**Sheets that contain bromine compared by band gap, effective hole mass, ionisation energy and electron affinity**

The table lists band gap, effective hole mass, ionisation energy and electron affinity for 6 sheets that contain bromine, calculated with PBE in GPAW.

| crystal | band gap (eV) | hole mass (mₑ) | ionisation energy (eV) | electron affinity (eV) |
|---|---|---|---|---|
| Cr2IBr3Cl2 | 1.46 | 3.4 | 6.22 | 4.76 |
| CuAuBr2O4 | 0.74 | 0.8 | 6.54 | 5.79 |
| LiGaBr4 | 2.09 | 0.9 | 7.00 | 4.90 |
| PbBr2 | 2.72 | 2.3 | 7.00 | 4.29 |
| LiBiBr4 | 2.49 | 1.2 | 7.05 | 4.56 |
| MgCdBr4 | 3.37 | 0.9 | 7.22 | 3.85 |

The largest band gap in the table belongs to MgCdBr4, at 3.37 eV. At the other end is CuAuBr2O4, with 0.74 eV. Crystals with a larger band gap mostly have a smaller electron affinity. Compare LiGaBr4 with Cr2IBr3Cl2. With 2.09 eV, LiGaBr4 has a larger band gap than Cr2IBr3Cl2 (1.46 eV), and still its electron affinity of 4.90 eV is larger than that of Cr2IBr3Cl2, which is 4.76 eV.